Calculations with PBEsol in GPAW supplied the mean nearest-neighbour distance and density shown below for 7 crystals that contain iron. The mean atomic mass requires no calculation beyond the formula itself.

```
crystal,mean nearest-neighbour distance (Å),mean atomic mass (u),density (g/cm³)
FeCoB2 (Amm2),1.9591,34,7.35
Fe3TeO6 (R3),1.9942,39,5.95
LaFe4P12 (Im-3),2.2738,43,5.21
LaFeO3 (cubic perovskite),2.0677,49,7.24
ZrFe2Ge2 (I4/mmm),2.4329,70,7.96
FeMo2 (P-3m1),2.5851,83,9.84
LaFeGe (P-62m),2.7264,89,7.14
```

A higher mean atomic mass generally goes with a larger mean nearest-neighbour distance in this table, with some exceptions. One exception is LaFeO3: its mean atomic mass of 49 u is higher than the 43 u of LaFe4P12, but its mean nearest-neighbour distance, 2.0677 Å, is smaller than that of LaFe4P12, 2.2738 Å. The mean nearest-neighbour distance ranges from 1.9591 Å for FeCoB2 to 2.7264 Å for LaFeGe.